## Maximum zone-centre phonon frequency without LO shift, density and volume per atom of crystals of space group P6_3/mmc from calculation

We calculated the maximum zone-centre phonon frequency without LO shift, density and volume per atom of 19 crystals of space group P6_3/mmc using PET-OMat-S as implemented in UPET, and the results are collected in the following table. The mean atomic mass is not a calculated result but follows directly from the chemical formula.

```
crystal	max. phonon at Γ, no LO shift (cm⁻¹)	density (g/cm³)	mean atomic mass (u)	volume per atom (Å³)
SiGe	459.2	3.811	50.36	21.942
ScTi2N	544.4	4.209	38.67	15.259
Li2MgPb	344.8	4.489	61.35	22.695
CaGa2	223.6	4.608	59.84	21.566
AlCuO2	817.3	4.987	30.63	10.199
ScCr2	290.1	5.549	49.65	14.858
GaCuO2	716.0	6.027	41.32	11.384
InCuO2	679.1	6.133	52.59	14.240
ZrNb2C	587.1	7.244	72.26	16.565
LuAlO3	814.0	7.279	49.99	11.404
TiMo2N3	561.6	7.830	46.96	9.960
GdCuSb	225.0	8.369	114.19	22.655
ZrBi	177.6	9.190	150.10	27.122
RuMoN2	554.0	9.299	56.26	10.047
YGaAu	191.5	9.325	118.53	21.107
HfCuSn	204.3	10.799	120.25	18.491
Pt2Bi3	119.4	13.228	203.42	25.535
AlW3C2	639.9	13.327	100.42	12.512
TaW2C2	659.6	15.021	114.53	12.661
```

The highest maximum zone-centre phonon frequency without LO shift in the table is found for AlCuO2, at 817.3 cm⁻¹, and the lowest for Pt2Bi3, at 119.4 cm⁻¹. The maximum zone-centre phonon frequency without LO shift tends to decrease as the volume per atom increases, so that crystals whose volume per atom is larger mostly show a lower maximum zone-centre phonon frequency without LO shift.

This trend does not hold for every pair, however. Of InCuO2 and RuMoN2, InCuO2 has the larger volume per atom (14.240 Å³ against 10.047 Å³), yet its maximum zone-centre phonon frequency without LO shift (679.1 cm⁻¹) is higher than that of RuMoN2 (554.0 cm⁻¹). Replacing one element by its heavier group neighbour lowers the maximum zone-centre phonon frequency without LO shift at each step of the series AlCuO2 817.3 cm⁻¹, GaCuO2 716.0 cm⁻¹, InCuO2 679.1 cm⁻¹. Averaged over the 4 crystals that contain oxygen, the maximum zone-centre phonon frequency without LO shift is 756.6 cm⁻¹, compared with 385.5 cm⁻¹ for the others.